**Results for sheets that contain hafnium: electron affinity, minimum direct gap and ionisation energy**

The table below lists the electron affinity, minimum direct gap and ionisation energy of 8 sheets that contain hafnium, which we calculate with rVV10 in the unnamed code.

```
crystal,form,electron affinity (eV),minimum direct gap (eV),ionisation energy (eV)
HfW2O8,single layer,5.2,3.8,9.0
ZrHf2Se4S2,single layer,5.1,1.4,5.9
HfSe2,4 layers,5.2,1.4,5.6
Zr2Hf3SeS9,single layer,5.3,1.1,6.3
HfSn3S8,3 layers,6.1,0.7,6.7
HfTiGe2Te8,single layer,4.3,0.5,4.8
HfIn2Se3,2 layers,3.8,0.4,4.1
Hf2TiSe4S2,single layer,5.5,0.2,5.7
```

- Where the ionisation energy is higher, the electron affinity is mostly larger too.
- Compared with Hf2TiSe4S2, HfW2O8 has a higher ionisation energy, 9.0 eV against 5.7 eV, but an electron affinity that is smaller, 5.2 eV against 5.5 eV.
- The mean ionisation energy is 5.5 eV among the 5 crystals that contain selenium and 6.8 eV among the others.